**Table of electron affinity and ionisation energy for films that contain arsenic**

The electron affinity and ionisation energy below were calculated for 6 films that contain arsenic with PBE+D3(BJ), using SIESTA 5.4.2. Relaxation of the structures was done earlier with r2SCAN, not with the method used here.

```
crystal,crystal structure,film,electron affinity (eV),ionisation energy (eV)
Al2AsP(11-20),R3m,5.9 Å,4.897,5.2
Ga6Sb2AsP3(100),C2,12.3 Å,3.838,4.8
In3AsP2(11-20),P3m1,6.4 Å,4.340,5.0
CaAgAs(11-20),P6_3/mmc,11.1 Å,3.817,3.9
GaAlAs2(11-20),R3m,6.1 Å,4.745,5.1
In5Sb2AsP2(010),Cm,6.5 Å,4.281,4.8
```

On the whole, the electron affinity is larger where the ionisation energy is higher. Al2AsP(11-20) tops the table in electron affinity with 4.897 eV, while CaAgAs(11-20) is at the bottom with 3.817 eV.